The change in volume per atom and substitution energy of 9 point defects in crystals that contain selenium fill the table below. None of these numbers is measured. GPAW 26.7.0 computes them all with PBE+D3(BJ).

| crystal | crystal structure | defect | change in volume (%) | substitution energy (eV) |
|---|---|---|---|---|
| NbWSe2S2 | P3m1 | Cr-doped, cell of 24 atoms | -1.623 | 1.08 |
| HfTaTe2Se2 | Pm | S-doped, cell of 24 atoms | -0.553 | -0.53 |
| Bi4Se3 | R-3m | Sn-doped, cell of 28 atoms | -0.500 | -0.17 |
| Mo4Se5S3 | P3m1 | P-doped, cell of 36 atoms | -0.786 | 1.65 |
| WMoSe4 | P-6m2 | V-doped, −1.6% biaxial strain in the (0001) plane, cell of 24 atoms | -0.888 | 0.16 |
| NbWTe2Se2 | P-6m2 | Ta-doped, cell of 24 atoms | 1.053 | -0.60 |
| ZrSnSe4 | P2/m | Ga-doped, −3% biaxial strain in the (100) plane, cell of 24 atoms | -1.406 | 0.19 |
| MoSeS | P-6m2 | Sb-doped, cell of 24 atoms | 1.091 | 1.91 |
| WSeS | P3m1 | Cl-doped, cell of 36 atoms | -0.882 | 0.84 |

The substitution energy ranges from -0.60 eV for Ta-doped NbWTe2Se2 up to 1.91 eV for Sb-doped MoSeS. We find no obvious pattern linking the change in volume per atom to the substitution energy across the table. On average, the substitution energy comes to 1.37 eV for the 4 crystals that contain sulfur and to -0.19 eV for the rest. All defects here carry no charge, and their energies assume that atoms are exchanged with the pure elements.